## Surface energy and density of states near the Fermi level of films that contain platinum

This table holds surface energy and density of states near the Fermi level for 10 films that contain platinum, all calculated in the unnamed code at the PBEsol level.

```
crystal            crystal structure    film  surface energy (J/m²)  DOS within 0.2 eV of the Fermi level (states/eV per atom)
Al6NiCuPt2(11-20)               P3m1   6.2 Å                  1.582                                                      0.406
PtAs(10-10)                NiAs type  13.4 Å                  0.712                                                      0.479
BaPtSi3(100)                    I4mm   6.6 Å                  1.016                                                      0.527
Pt4B(0001)                      R-3m  10.5 Å                  1.480                                                      0.717
ThPt2B2C(100)                 I4/mmm   7.6 Å                  2.301                                                      0.734
Pt3O4(111)                     Pm-3n   8.1 Å                  1.661                                                      0.866
Fe3Ni2Pt(100)                   Pmma   3.6 Å                  2.602                                                      1.014
Ni2PtRu3(100)                   Pmma   5.6 Å                  2.795                                                      1.598
Pt3Rh(111)                Cu3Au type   6.7 Å                  2.050                                                      2.238
Pd2Pt7(0001)                   P-31m   6.8 Å                  1.821                                                      2.408
```

In most pairs of crystals, the one with the higher density of states near the Fermi level also has the higher surface energy. An exception: Pd2Pt7(0001) has a higher density of states near the Fermi level than Fe3Ni2Pt(100) (2.408 states/eV per atom, 1.014 states/eV per atom), while its surface energy of 1.821 J/m² is lower than the 2.602 J/m² of Fe3Ni2Pt(100). The 3 crystals that contain nickel have a mean surface energy of 2.326 J/m². The others average 1.577 J/m².